Gap between filled and empty levels and maximum atomic spin moment across point defects in crystals that contain phosphorus

This table holds gap between filled and empty levels and maximum atomic spin moment for 6 point defects in crystals that contain phosphorus. The values come from PBEsol calculations in the unnamed code.

| crystal | crystal structure | defect | gap between filled and empty levels (eV) | max. spin moment of an atom (μB) |
|---|---|---|---|---|
| Al6GaP7 | Cm | P vacancy (site 6 of 7), cell of 41 atoms | 0.00 | 0.1 |
| FePS | P2_1/c | 12.5% Si | 0.00 | 0.2 |
| Al4AsP3 | Amm2 | P vacancy (site 2 of 2), cell of 31 atoms | 0.04 | 0.1 |
| RuP4 | P-1 | Ru-on-P antisite (site 1 of 6), cell of 30 atoms | 0.14 | 0.4 |
| AlPO4 | I-4 | P vacancy, −1.5% biaxial strain in the (001) plane, cell of 47 atoms | 1.26 | 1.0 |
| InPS4 | C2 | 12.5% As, +0.75% biaxial strain in the (100) plane | 0.40 | 0.3 |

The maximum atomic spin moment tends to be larger where the gap between filled and empty levels is larger. Compare the P vacancy in Al4AsP3 and FePS with 12.5% Si: the gap between filled and empty levels is 0.04 eV against 0.00 eV, the maximum atomic spin moment 0.1 μB against 0.2 μB, so the P vacancy in Al4AsP3 combines a larger gap between filled and empty levels with a maximum atomic spin moment that is smaller.